Calculated values of longitudinal speed of sound, formation energy, mean nearest-neighbour distance and transverse speed of sound are reported here for 8 crystals of two elements. All calculations used PBE as implemented in CP2K.

<table>
<tr><th>crystal</th><th>longitudinal speed of sound (km/s)</th><th>formation energy (eV/atom)</th><th>mean nearest-neighbour distance (Å)</th><th>transverse speed of sound (km/s)</th></tr>
<tr><td>WO3 (ReO3 type)</td><td>7.6</td><td>−2.2096</td><td>1.904</td><td>4.3</td></tr>
<tr><td>Ge3N4 (Fd-3m)</td><td>8.1</td><td>0.0977</td><td>1.958</td><td>5.0</td></tr>
<tr><td>BAs (zinc blende)</td><td>7.6</td><td>−0.0012</td><td>2.088</td><td>5.0</td></tr>
<tr><td>HfC (NiAs type)</td><td>5.7</td><td>−0.5327</td><td>2.357</td><td>3.4</td></tr>
<tr><td>MoSi2 (P6_222)</td><td>8.1</td><td>−0.4437</td><td>2.569</td><td>4.9</td></tr>
<tr><td>ScPt (CsCl type)</td><td>4.2</td><td>−1.2120</td><td>2.858</td><td>2.0</td></tr>
<tr><td>InPt3 (Cu3Au type)</td><td>4.1</td><td>−0.3391</td><td>2.866</td><td>2.0</td></tr>
<tr><td>InAs (rock salt)</td><td>3.8</td><td>−0.0514</td><td>2.884</td><td>1.9</td></tr>
</table>

Crystals with a higher transverse speed of sound tend to have a higher longitudinal speed of sound as well. Compared with MoSi2, BAs has a higher transverse speed of sound (5.0 km/s against 4.9 km/s) but a lower longitudinal speed of sound (7.6 km/s against 8.1 km/s), contrary to the tendency.